**Computed volume per atom, formation energy and density of crystals of space group P4_2/mmc that contain oxygen**

I calculated the volume per atom, formation energy and density of 8 crystals of space group P4_2/mmc that contain oxygen with PBE in VASP 6.6.1. The results are in the table. The mean atomic mass column comes from the formula, not from the calculations.

| crystal | volume per atom (Å³) | formation energy (eV/atom) | mean atomic mass (u) | density (g/cm³) |
|---|---|---|---|---|
| CuO | 11.245 | -0.5985 | 39.77 | 5.873 |
| BaCaLuAsO6 | 13.120 | -2.5749 | 52.33 | 6.623 |
| BaSrHfTiO6 | 13.598 | -3.2347 | 54.73 | 6.683 |
| BaNaHfBiO6 | 14.668 | -2.2332 | 64.38 | 7.288 |
| BaSrHfNbO6 | 14.059 | -3.1001 | 59.23 | 6.996 |
| SrTiSnPbO6 | 13.174 | -2.2450 | 55.74 | 7.026 |
| BaNaZrBiO6 | 14.871 | -2.1996 | 55.65 | 6.214 |
| FeO | 10.240 | -0.9129 | 35.92 | 5.825 |

The volume per atom is largest for BaNaZrBiO6 (14.871 Å³) and smallest for FeO (10.240 Å³). As a tendency, a larger volume per atom goes with a higher mean atomic mass.

Compare BaNaZrBiO6 with BaSrHfNbO6: volume per atom 14.871 Å³ against 14.059 Å³, mean atomic mass 55.65 u against 59.23 u. The volume per atom of BaNaZrBiO6 is larger, and still its mean atomic mass is lower. Of the crystals, 5 contain barium. Their mean volume per atom is 14.063 Å³, that of the others 11.553 Å³.